# Calculated density and volume per atom for crystals that contain ruthenium

The table lists 7 crystals that contain ruthenium together with their density and volume per atom, as calculated with PBE in the unnamed code. Unlike the other columns, the mean atomic mass comes straight from the formula rather than from the calculations.

| crystal | density (g/cm³) | mean atomic mass (u) | volume per atom (Å³) |
|---|---|---|---|
| Pd2Ru (cubic Laves) | 11.17 | 104.6 | 15.6 |
| Ru3B (Pm-3n) | 10.40 | 78.5 | 12.5 |
| RuWO4 (Cm) | 8.66 | 58.2 | 11.2 |
| CuRu4 (P6/mmm) | 7.25 | 93.6 | 21.4 |
| RbRu2 (CdI2 type) | 5.87 | 95.9 | 27.1 |
| Ca3Ru2Te (P-4m2) | 3.54 | 75.0 | 35.2 |
| K4Ru (Pm-3m) | 1.52 | 51.5 | 56.3 |

Where the volume per atom is larger, the density is usually lower. The trend does not hold for Pd2Ru compared with RuWO4. With 15.6 Å³ against 11.2 Å³, Pd2Ru has the larger volume per atom, but its density of 11.17 g/cm³ is higher than that of RuWO4, which is 8.66 g/cm³. Although the atoms of Pd2Ru take up more room than those of RuWO4, Pd2Ru is denser. Its mean atomic mass of 104.6 u, compared with 58.2 u for RuWO4, more than makes up for the larger volume, and that is the whole explanation.